For 8 crystals of space group Pmn2_1, the mean nearest-neighbour distance, maximum zone-centre phonon frequency without LO shift and minimum optical phonon frequency were calculated with PBE, using VASP, and the results are collected in the following table.

| crystal | mean nearest-neighbour distance (Å) | max. phonon at Γ, no LO shift (cm⁻¹) | min. optical phonon at Γ (cm⁻¹) |
|---|---|---|---|
| Ni2SiGe | 2.3262 | 379.3 | 119 |
| NiRuSi2 | 2.3534 | 495.2 | 119 |
| MgZnO2 | 1.9900 | 531.6 | 112 |
| NiIrSi2 | 2.3687 | 461.4 | 97 |
| Li3BiO4 | 1.9867 | 611.9 | 67 |
| CdZnS2 | 2.4080 | 306.1 | 45 |
| ZnCdSe2 | 2.5333 | 200.8 | 37 |
| TaVO5 | 1.7958 | 960.8 | 35 |

Crystals with a larger mean nearest-neighbour distance tend, on the whole, to have a lower maximum zone-centre phonon frequency without LO shift. One departure concerns NiRuSi2 and Ni2SiGe. With a mean nearest-neighbour distance of 2.3534 Å, NiRuSi2 exceeds Ni2SiGe (2.3262 Å), while its maximum zone-centre phonon frequency without LO shift, at 495.2 cm⁻¹, is higher than that of Ni2SiGe, at 379.3 cm⁻¹.

The 3 crystals that contain oxygen have a mean maximum zone-centre phonon frequency without LO shift of 701.4 cm⁻¹, compared with 368.6 cm⁻¹ for the remainder. TaVO5 stands at the upper end of the range, with a maximum zone-centre phonon frequency without LO shift of 960.8 cm⁻¹, and ZnCdSe2 at the lower end, with 200.8 cm⁻¹.